# Results for crystals that contain gallium, mean nearest-neighbour distance, density and formation energy

The table lists the mean nearest-neighbour distance, density and formation energy of 12 crystals that contain gallium. All values were calculated with PET-MAD-S 1.6 in UPET.

```
crystal       structure  mean nearest-neighbour distance (Å)  density (g/cm³)  formation energy (eV/atom)
LuGaIn2          P4/mmm                                 3.09            9.062                       -0.43
Ga2SbF             R-3m                                 2.72            6.345                       -0.58
AlGa4Sb5            I-4                                 2.66            5.230                       -0.24
Li2Ga4PtRh         R-3m                                 2.60            8.805                       -0.63
GaInAs2            P3m1                                 2.52            5.409                       -0.37
AlGaSbAs            R3m                                 2.51            4.713                       -0.38
Ga2AsP               Cm                                 2.39            4.742                       -0.48
Ga5As2P3             C2                                 2.38            4.628                       -0.48
Ga2Cu2TeS3           C2                                 2.34            4.944                       -0.61
Sc5Ga2N7           R-3m                                 2.19            5.117                       -1.64
Sc2Al2GaInN6       Amm2                                 2.05            5.543                       -1.13
AlGaB2N4           P3m1                                 1.65            4.311                       -0.85
```

At the top of the range in formation energy stands AlGa4Sb5, with -0.24 eV/atom. At the bottom stands Sc5Ga2N7, with -1.64 eV/atom. When the crystals are compared, a higher formation energy is usually matched by a larger mean nearest-neighbour distance.

Against this tendency, the mean nearest-neighbour distance of AlGaSbAs (2.51 Å) is smaller than that of Ga2SbF (2.72 Å), although AlGaSbAs has a higher formation energy (-0.38 eV/atom against -0.58 eV/atom). Of these crystals, 3 contain nitrogen. Their mean formation energy is -1.21 eV/atom. For the others, it is -0.47 eV/atom. It cannot be concluded from calculations of this kind that every crystal listed can be made. Some of them exist only on paper.